### Results for point defects in crystals that contain carbon: density of states near the Fermi level and distance to the site's neighbours

Calculations with PBEsol in the unnamed code give the density of states near the Fermi level and distance to the site's neighbours of 19 point defects in crystals that contain carbon. The table collects the results.

```
crystal     crystal structure                                                            defect  DOS within 0.4 eV of the Fermi level (states/eV per atom)  mean distance to neighbours (Å)
TiTa3C4                 Pm-3m                                         P-doped, cell of 32 atoms                                                       0.31                            2.380
NbSi4C5                  Imm2                                         N-doped, cell of 50 atoms                                                       0.22                            1.917
TaSiC2                    R3m                                        Ga-doped, cell of 64 atoms                                                       0.33                            2.064
HfC                 rock salt                                        Si-doped, cell of 54 atoms                                                       0.15                            2.460
Hf4TiC5                  R-3m                                        Nb-doped, cell of 30 atoms                                                       0.17                            2.249
TiWPC                     R3m                                        As-doped, cell of 28 atoms                                                       0.50                            2.613
Zr2CN                    Pmmm  B-doped, +3% biaxial strain in the (100) plane, cell of 32 atoms                                                       0.23                            2.364
Zr3HfC4                 Pm-3m                                        Ti-doped, cell of 32 atoms                                                       0.15                            2.267
HfNbCN                    R3m                                         W-doped, cell of 28 atoms                                                       0.32                            2.209
Hf3TaC4                P4/mmm                                        Zr-doped, cell of 32 atoms                                                       0.19                            2.317
Ta6AlSiC4               P-6m2                                         N-doped, cell of 48 atoms                                                       0.33                            2.214
Ti10Ga6C                P-31m                                                          3.33% Ta                                                       0.90                            2.674
Si2Ge9C                  P3m1                                        Bi-doped, cell of 36 atoms                                                       0.16                            2.692
Ti6Ga2C                P4/mmm                                         W-doped, cell of 36 atoms                                                       0.98                            2.806
MoSi3C4                  P3m1                                        Sb-doped, cell of 32 atoms                                                       0.33                            2.064
Ta4SiC3              P6_3/mmc                                                            25% As                                                       0.36                            2.648
NbC                 rock salt                                        Bi-doped, cell of 32 atoms                                                       0.33                            2.329
TaC                 rock salt                                        Al-doped, cell of 32 atoms                                                       0.32                            2.168
Hf2Ti4C3N3                 Cm                                         P-doped, cell of 24 atoms                                                       0.33                            2.317
```

Knowing the density of states near the Fermi level of a crystal in this table does not tell us much about its distance to the site's neighbours. Of the crystals listed, 6 contain titanium. Their mean density of states near the Fermi level is 0.53 states/eV per atom. The mean for the remainder is 0.26 states/eV per atom.